**Films that contain silver: mean nearest-neighbour distance and density of states near the Fermi level**

For 10 films that contain silver, the mean nearest-neighbour distance and density of states near the Fermi level were calculated with PBEsol, using Quantum ESPRESSO, and the results are collected in the table.

| crystal | crystal structure | film | mean nearest-neighbour distance (Å) | DOS within 0.2 eV of the Fermi level (states/eV per atom) |
|---|---|---|---|---|
| In3Ag(111) | – | 9 Å, Ag at the surface | 2.9196 | 0.4 |
| AgAu3(111) | Cu3Au type | 4.7 Å | 2.8701 | 0.3 |
| CdAg3(100) | Pnnm | 5.0 Å | 2.8404 | 0.4 |
| InAg(110) | – | 10 Å, Ag at the surface | 2.8014 | 0.3 |
| LiCdAg2(110) | – | 9 Å, Cd at the surface | 2.7529 | 0.4 |
| Ag2Mo3(001) | – | 8 Å, Ag at the surface | 2.7437 | 1.0 |
| Li2AgPb(110) | F-43m | 4.7 Å | 2.7379 | 0.4 |
| AgW2(001) | Fmmm | 6.9 Å | 2.6938 | 1.0 |
| Ti2CuAg(110) | P4mm | 6.7 Å | 2.6064 | 1.1 |
| Ag2W11(001) | – | 8 Å, Ag at the surface | 2.5777 | 0.9 |

The mean nearest-neighbour distance spans from 2.5777 Å for Ag2W11(001) to 2.9196 Å for In3Ag(111). The mean nearest-neighbour distance and the density of states near the Fermi level move mostly in opposite directions: a larger mean nearest-neighbour distance usually goes with a lower density of states near the Fermi level. The tendency does not hold for In3Ag(111) compared with InAg(110). With 2.9196 Å its mean nearest-neighbour distance is larger than the 2.8014 Å of InAg(110), while its density of states near the Fermi level of 0.4 states/eV per atom is higher than 0.3 states/eV per atom. LiCdAg2(110) and Ag2Mo3(001) sit almost level in mean nearest-neighbour distance (2.7529 Å and 2.7437 Å), while their density of states near the Fermi level values, 0.4 states/eV per atom and 1.0 states/eV per atom, are well apart.